Density and mean nearest-neighbour distance of crystals that contain cobalt

We calculated the density and mean nearest-neighbour distance of 18 crystals that contain cobalt with EAM in LAMMPS, and the results are listed below. We did not calculate the mean atomic mass. It is simply worked out from the chemical formula.

```
crystal	structure	density (g/cm³)	mean atomic mass (u)	mean nearest-neighbour distance (Å)
CoNiPt2	Cmmm	16.5	127	2.6033
Fe4CoNiPt2	R3m	13.0	91	2.4415
CoCu6Pt	P4/mmm	11.3	79	2.5279
CoAg	P4/nmm	9.7	83	2.5871
CoCu2Ag3	P4mm	9.7	85	2.6292
Co10AgPd3	Pm	9.6	73	2.5287
CoNi2Pd	F-43m	9.6	71	2.5151
Al2CoPtMo12	Fm-3	9.4	91	2.5819
CoNi6Cu	P4/mmm	8.9	59	2.4922
CoNi2Cu2	R3m	8.9	61	2.4984
FeCo2	CdI2 type	8.6	58	2.5131
FeCoNi2	Heusler	8.5	58	2.4480
Fe3Co2Ni3	P-4m2	8.5	58	2.5043
Fe2Co2Ni	I4mm	8.4	58	2.4489
FeCo	P2/c	8.4	57	2.4493
AlFe2Co3	P-3m1	7.4	53	2.4346
Al3CoNi2	P2_1/m	6.2	43	2.4380
Al5CoNi4	P4/mmm	6.2	43	2.4505
```

On average, the density is 12.6 g/cm³ for the 4 crystals that contain platinum and 8.5 g/cm³ for the rest. If you sort the crystals by density, the mean atomic mass generally climbs along with it, if not at every single step. Not every crystal fits, though. CoCu6Pt has a higher density than Al2CoPtMo12 (11.3 g/cm³ against 9.4 g/cm³), yet a lower mean atomic mass (79 u against 91 u). Why is Al2CoPtMo12 less dense than CoCu6Pt when its atoms are heavier? They take up more room, with a volume per atom of 16.1 Å³ against 11.7 Å³. Density is the mean atomic mass divided by the volume per atom, and the difference in volume outweighs the difference in mass.